Calculated longitudinal speed of sound, elastic constant C12, transverse speed of sound and mean nearest-neighbour distance of crystals of three elements

Collected here are the longitudinal speed of sound, elastic constant C12, transverse speed of sound and mean nearest-neighbour distance of 19 crystals of three elements. None of the values is taken from experiment, since each was obtained in a PET-MAD-S 1.6 calculation with UPET 0.3.1.

| crystal | structure | longitudinal speed of sound (km/s) | C12 (GPa) | transverse speed of sound (km/s) | mean nearest-neighbour distance (Å) |
|---|---|---|---|---|---|
| B2PN | P-4m2 | 12.31 | 64 | 7.692 | 1.745 |
| LaB2C2 | P4/mbm | 7.05 | 151 | 4.240 | 1.803 |
| Al4GaN5 | I-4 | 9.71 | 105 | 5.749 | 1.897 |
| AlB6P7 | R3m | 10.33 | 56 | 6.396 | 1.990 |
| WS2O | P6/mmm | 6.31 | 56 | 3.679 | 2.119 |
| W2MoN3 | P-6m2 | 5.90 | 200 | 2.956 | 2.167 |
| Ta4NbN5 | P-6m2 | 6.42 | 140 | 4.020 | 2.216 |
| CaWS4 | I4_1/a | 4.05 | 33 | 2.044 | 2.325 |
| MgZnSe2 | P3m1 | 4.41 | 39 | 2.271 | 2.487 |
| NaMoS3 | cubic perovskite | 5.99 | 49 | 2.472 | 2.568 |
| AlIn5As6 | P-4m2 | 4.19 | 28 | 2.238 | 2.599 |
| VZn2Al | P4/mmm | 5.91 | 90 | 3.471 | 2.652 |
| Cd2Hg5Se7 | R3m | 3.00 | 38 | 1.354 | 2.672 |
| Cd5TeSe4 | I-4m2 | 3.45 | 26 | 1.677 | 2.680 |
| LiSbS2 | R-3m | 4.58 | 28 | 2.660 | 2.715 |
| Ti3Al2W | P4/mmm | 5.53 | 119 | 2.961 | 2.739 |
| TiTaMo2 | Heusler | 4.72 | 134 | 2.111 | 2.775 |
| CdHg2Te3 | P3m1 | 2.65 | 32 | 1.105 | 2.841 |
| Pb5SeS4 | R-3m | 3.44 | 32 | 1.867 | 3.003 |

The calculated elastic constant C12 reaches its largest value for W2MoN3, namely 200 GPa, and its smallest for Cd5TeSe4, namely 26 GPa. The longitudinal speed of sound and the elastic constant C12 broadly rise together: crystals whose longitudinal speed of sound is higher usually also have a higher elastic constant C12. One pair that departs from this trend is B2PN and W2MoN3. Although the longitudinal speed of sound of B2PN is higher (12.31 km/s compared with 5.90 km/s), its elastic constant C12 of 64 GPa is lower than the 200 GPa found for W2MoN3. WS2O and Ta4NbN5 have nearly the same longitudinal speed of sound, 6.31 km/s and 6.42 km/s, but clearly different values of elastic constant C12, namely 56 GPa and 140 GPa.